### Minimum optical phonon frequency, density and volume per atom for a set of crystals that contain aluminium

Here we look at 9 crystals that contain aluminium. Their minimum optical phonon frequency, density and volume per atom were calculated in VASP 6.6.1 with optB88-vdW, and the table below shows the results. Only the mean atomic mass stands apart here, as it is obtained from the formula and not from the calculations.

```
crystal      structure  mean atomic mass (u)  min. optical phonon at Γ (cm⁻¹)  density (g/cm³)  volume per atom (Å³)
Al4PN3           P-43m                    23                            245.3              2.9                 12.78
AlCuO2        P6_3/mmc                    31                             73.6              5.0                 10.16
Al2Co     antifluorite                    38                            267.0              4.2                 14.98
MnAlCoSi         F-43m                    42                            234.4              6.3                 11.20
Al3NiCu2        P4/mmm                    44                            109.0              5.7                 12.85
Al2SbP            P3m1                    52                             68.4              3.4                 25.15
Al2SbAs           P3m1                    63                             55.4              3.9                 26.69
TaAl3             Cmmm                    65                             39.7              6.6                 16.51
AlSiPbH           P3m1                    66                            −35.6              5.7                 19.09
```

Of all the crystals here, Al2Co has the highest minimum optical phonon frequency (267.0 cm⁻¹), while AlSiPbH has the lowest (−35.6 cm⁻¹). On the whole, the minimum optical phonon frequency falls as the mean atomic mass rises: where the mean atomic mass is higher, the minimum optical phonon frequency is usually lower. You can see an exception in MnAlCoSi and AlCuO2: MnAlCoSi has the higher mean atomic mass of the two, 42 u compared with 31 u, and still its minimum optical phonon frequency (234.4 cm⁻¹) is higher than that of AlCuO2 (73.6 cm⁻¹). A negative number in this table of phonon frequencies does not describe a real vibration with a minus sign but an imaginary frequency, and its presence means the structure would not stay in this form.